## Calculated values of substitution energy, change in volume per atom and distance to the site's neighbours, bismuth-doped crystals

The following 13 bismuth-doped crystals were calculated with MACE-MPA-0 in MACE 0.3.16. The table gives their substitution energy, change in volume per atom and distance to the site's neighbours.

| crystal | crystal structure | defect | substitution energy (eV) | change in volume (%) | mean distance to neighbours (Å) |
|---|---|---|---|---|---|
| SnSe2 | I4_1/amd | Bi-doped, cell of 24 atoms | 0.5 | 2.6 | 2.941 |
| ZnCuAgSnSe4 | I-4 | Bi-doped, cell of 32 atoms | 0.6 | 1.3 | 2.817 |
| Zn2Sn3O8 | P6_3mc | Bi-doped, cell of 26 atoms | 0.7 | 9.8 | 2.438 |
| SnGeSiC | R3m | Bi-doped, cell of 28 atoms | 0.9 | 1.2 | 2.450 |
| Hg2SeS | P3m1 | Bi-doped, cell of 32 atoms | 1.0 | 2.3 | 2.855 |
| AlGaCdS4 | P2 | Bi-doped, cell of 28 atoms | 1.7 | 2.4 | 2.746 |
| In2S3 | R-3c | Bi-doped, cell of 30 atoms | 1.8 | 3.4 | 2.934 |
| Ti2Si3Ge | P2 | Bi-doped, cell of 36 atoms | 1.9 | 1.9 | 2.811 |
| TaNbN2 | P-6m2 | Bi-doped, cell of 48 atoms | 5.8 | 1.4 | 2.387 |
| TiZn2O4 | P4_322 | Bi-doped, cell of 28 atoms | 6.6 | 4.4 | 2.250 |
| Hf2CN | P-3m1 | Bi-doped, cell of 36 atoms | 6.8 | 1.7 | 2.474 |
| ZrHfO4 | Pban | Bi-doped, cell of 24 atoms | 7.4 | 3.3 | 2.298 |
| Hf2SiSnO8 | I-4m2 | Bi-doped, cell of 24 atoms | 7.9 | 3.6 | 2.202 |

Across the table, Bi-doped Hf2SiSnO8 is at the top end of the substitution energy range with 7.9 eV, and Bi-doped SnSe2 is at the bottom end with 0.5 eV. In general, a larger distance to the site's neighbours goes with a lower substitution energy in this table. Compare Bi-doped In2S3 and Bi-doped Zn2Sn3O8: the distance to the site's neighbours is 2.934 Å for Bi-doped In2S3 and 2.438 Å for Bi-doped Zn2Sn3O8, so Bi-doped In2S3 has the larger distance to the site's neighbours. Its substitution energy is nevertheless higher, at 1.8 eV against 0.7 eV. With distance to the site's neighbours values of 2.450 Å and 2.474 Å, Bi-doped SnGeSiC and Bi-doped Hf2CN are close in distance to the site's neighbours. Their substitution energy values, 0.9 eV and 6.8 eV, are not. Splitting the table, the 3 crystals that contain hafnium give a mean substitution energy of 7.4 eV and the others a mean of 2.1 eV.

Defect energies are given for neutral defects, with atoms exchanged with the pure elements.